### Exercise: comparing change in volume per atom, distance to the site's neighbours and density of states near the Fermi level across point defects in crystals that contain tin

The table below lists the change in volume per atom, distance to the site's neighbours and density of states near the Fermi level of 14 point defects in crystals that contain tin, all calculated with r2SCAN in the unnamed plane-wave code.

| crystal | crystal structure | defect | change in volume (%) | mean distance to neighbours (Å) | DOS within 0.4 eV of the Fermi level (states/eV per atom) |
|---|---|---|---|---|---|
| Au5Sn | R32 | Ca-doped, cell of 24 atoms | 0.845 | 3.01 | 0.27 |
| CuSn2Sb3 | Cc | Bi-doped, cell of 36 atoms | 0.906 | 3.00 | 0.18 |
| Pt3Sn4 | R-3m | 6.25% Pb | 0.806 | 2.95 | 0.32 |
| Ti2Sn | P6_3/mmc | 6.25% Sb | −0.062 | 2.92 | 0.84 |
| Rh2Sn | Pnma | 12.5% In | −0.136 | 2.76 | 0.69 |
| AuSn | NiAs type | Cu-doped, cell of 32 atoms | −1.175 | 2.76 | 0.32 |
| Sn4TeSe2S5 | Cm | As-doped, cell of 24 atoms | 0.637 | 2.73 | 0.16 |
| PtSn2 | fluorite | Ni-doped, cell of 24 atoms | −1.321 | 2.73 | 0.34 |
| AuSnSb | P2_13 | S-doped, cell of 24 atoms | −1.137 | 2.70 | 0.36 |
| CaLiSn | P-6m2 | Ni-doped, cell of 36 atoms | −1.112 | 2.68 | 0.48 |
| MnCo2Sn | Heusler | 12.5% Ga | −1.486 | 2.50 | 0.61 |
| Ge3Sn | Fmm2 | Ga-doped, cell of 32 atoms | −1.539 | 2.48 | 0.11 |
| Si7Sn | P3m1 | Ga-doped, cell of 32 atoms | 0.202 | 2.40 | 0.08 |
| SiGeSn | P3m1 | 25% B | −5.552 | 2.30 | 0.19 |

Looking down the distance to the site's neighbours column, the largest value belongs to Ca-doped Au5Sn (3.01 Å) and the smallest to SiGeSn with 25% B (2.30 Å). If we order the crystals by distance to the site's neighbours, the change in volume per atom mostly increases along the list as well. Check Ni-doped PtSn2 and Ga-doped Si7Sn for yourself. Ni-doped PtSn2 has the larger distance to the site's neighbours (2.73 Å, against 2.40 Å for Ga-doped Si7Sn), yet its change in volume per atom (−1.321 %) is smaller than that of Ga-doped Si7Sn (0.202 %).